# Crystals that contain silver: calculated density and formation energy

For 14 crystals that contain silver, the density and formation energy were determined by calculation. The method was PBE and the code was VASP. The column for mean atomic mass is taken from the formula and is not a result of the calculations.

| crystal | structure | density (g/cm³) | formation energy (eV/atom) | mean atomic mass (u) |
|---|---|---|---|---|
| InCuAg5Sn | Pmm2 | 9.4 | -0.0009 | 105 |
| Ag4AuBi | C2 | 11.6 | 0.0319 | 140 |
| ScAgSe2 | P4/mmm | 6.0 | -0.9401 | 78 |
| LaAgO3 | P6_3cm | 6.2 | -1.7656 | 59 |
| AgTe | wurtzite | 6.2 | 0.0732 | 118 |
| Hf2Ag | Cmcm | 12.6 | 0.0786 | 155 |
| CuAgAu2Sn2 | Cmcm | 11.2 | -0.0900 | 134 |
| Tl2Ag2AsCl | Pmn2_1 | 7.0 | -0.2249 | 122 |
| Ag3BS3 | R-3c | 4.9 | -0.1618 | 62 |
| Ba2LiAgF6 | Fm-3m | 5.4 | -2.9634 | 50 |
| AgSb3 | Cu3Au type | 7.7 | 0.2864 | 118 |
| Lu3ScAg4 | Im-3m | 9.4 | -0.3300 | 125 |
| K2LuAgCl6 | Fm-3m | 3.2 | -1.8102 | 57 |
| Ag2Hg | I4/mmm | 11.8 | 0.0519 | 139 |

- The highest density in the table belongs to Hf2Ag (12.6 g/cm³), and the lowest to K2LuAgCl6 (3.2 g/cm³).
- A higher density is, for the most part, accompanied by a higher mean atomic mass.
- InCuAg5Sn and Tl2Ag2AsCl run counter to this tendency. The density of InCuAg5Sn (9.4 g/cm³) exceeds that of Tl2Ag2AsCl (7.0 g/cm³), whereas the mean atomic mass of InCuAg5Sn (105 u) is lower than that of Tl2Ag2AsCl (122 u).
- That Tl2Ag2AsCl is less dense than InCuAg5Sn while having heavier atoms follows from the space they occupy: the volume per atom is 29.12 Å³ for Tl2Ag2AsCl and 18.45 Å³ for InCuAg5Sn.